All entries are calculated values: the change in volume per atom and gap between filled and empty levels of 11 point defects in crystals that contain calcium, computed with r2SCAN using the unnamed code.

| crystal | crystal structure | defect | change in volume (%) | gap between filled and empty levels (eV) |
|---|---|---|---|---|
| CaTiO3 | Pnma | 25% Ta | 2.66 | 0.000 |
| CaPdBN | P4/nmm | C-doped, cell of 32 atoms | 0.70 | 0.000 |
| SrCaSb | I4/mmm | Sn-doped, cell of 30 atoms | -0.03 | 0.000 |
| Ca2Be4As3P | Cm | Se-doped, cell of 50 atoms | -0.01 | 0.000 |
| CsCaH3 | R-3m | Lu-doped, −1% biaxial strain in the (111) plane, cell of 35 atoms | -0.78 | 0.000 |
| CaTa4O11 | P6_322 | Hf-doped, cell of 32 atoms | 1.91 | 0.547 |
| Ca2Ga2O5 | Ima2 | P-doped, cell of 36 atoms | 6.51 | 1.083 |
| CaCu2S2 | P-3m1 | O-doped, cell of 45 atoms | 0.77 | 1.562 |
| Ca2NbBiO6 | Amm2 | Ta-doped, cell of 40 atoms | 0.04 | 3.490 |
| CaHf2PbO6 | Imm2 | Sr-doped, cell of 40 atoms | 0.79 | 3.851 |
| CaF2 | fluorite | Mn-doped, cell of 24 atoms | -1.91 | 5.000 |

A comparison of the change in volume per atom and gap between filled and empty levels columns reveals no consistent trend.